For 17 crystals of the CsCl type, we calculated the lattice parameter a and longitudinal speed of sound with MACE-MPA-0, using MACE, and collect the results in the following table.

<table>
<tr><th>crystal</th><th>a (Å)</th><th>longitudinal speed of sound (km/s)</th></tr>
<tr><td>AlFe</td><td>2.8576</td><td>6.646</td></tr>
<tr><td>LiPt</td><td>2.9511</td><td>3.609</td></tr>
<tr><td>NbMo</td><td>3.2334</td><td>6.130</td></tr>
<tr><td>ScAg</td><td>3.4451</td><td>4.337</td></tr>
<tr><td>TiRu</td><td>3.0768</td><td>6.580</td></tr>
<tr><td>FeMo</td><td>2.9945</td><td>5.078</td></tr>
<tr><td>LuMg</td><td>3.7329</td><td>3.502</td></tr>
<tr><td>HfOs</td><td>3.2544</td><td>4.685</td></tr>
<tr><td>YAu</td><td>3.6089</td><td>3.541</td></tr>
<tr><td>HfCu</td><td>3.2308</td><td>3.908</td></tr>
<tr><td>LuAg</td><td>3.5682</td><td>3.493</td></tr>
<tr><td>MnNi</td><td>2.9339</td><td>5.774</td></tr>
<tr><td>TaMo</td><td>3.2322</td><td>5.243</td></tr>
<tr><td>YCu</td><td>3.4950</td><td>4.443</td></tr>
<tr><td>SrHg</td><td>4.0325</td><td>2.585</td></tr>
<tr><td>YZn</td><td>3.5759</td><td>4.191</td></tr>
<tr><td>CoSi</td><td>2.7506</td><td>7.092</td></tr>
</table>

In most cases, a higher longitudinal speed of sound goes together with a smaller lattice parameter a. NbMo is an exception to this trend: its longitudinal speed of sound is higher than that of LiPt (6.130 km/s against 3.609 km/s), yet its lattice parameter a is larger (3.2334 Å against 2.9511 Å). LiPt and YAu have nearly the same longitudinal speed of sound (3.609 km/s and 3.541 km/s), but their lattice parameter a differs clearly: 2.9511 Å for LiPt and 3.6089 Å for YAu.